# Computed surface energy and mean nearest-neighbour distance of films with (11-20) faces

The table below lists the surface energy and mean nearest-neighbour distance of 10 films with (11-20) faces. All values were calculated with PET-OMAD-S in UPET 0.3.1.

```
crystal,crystal structure,film,surface energy (J/m²),mean nearest-neighbour distance (Å)
Al4GaAs2P3(11-20),R3m,5.9 Å,0.92,2.369
AlIn4As5(11-20),R3m,6.5 Å,0.58,2.575
CuAuSn2(11-20),P312,3.7 Å,0.66,2.618
GaAl3N4(11-20),P3m1,7.8 Å,2.22,1.852
In2CO(11-20),P-6m2,7.7 Å,0.81,2.177
GaCuO2(11-20),P6_3/mmc,7.6 Å,1.07,1.854
AgSbTe2(11-20),R-3m,4.4 Å,0.28,2.713
TaWN2(11-20),P-6m2,5.8 Å,2.39,2.076
TaN(11-20),WC type,5.8 Å,3.02,2.093
Al2PN(11-20),R3m,5.2 Å,0.90,1.971
```

The surface energy mostly falls as the mean nearest-neighbour distance rises. One exception is TaN(11-20). Its mean nearest-neighbour distance of 2.093 Å exceeds the 1.854 Å of GaCuO2(11-20), but its surface energy (3.02 J/m²) is higher than that of GaCuO2(11-20) (1.07 J/m²). The mean nearest-neighbour distance is largest for AgSbTe2(11-20) (2.713 Å). It is smallest for GaAl3N4(11-20) (1.852 Å).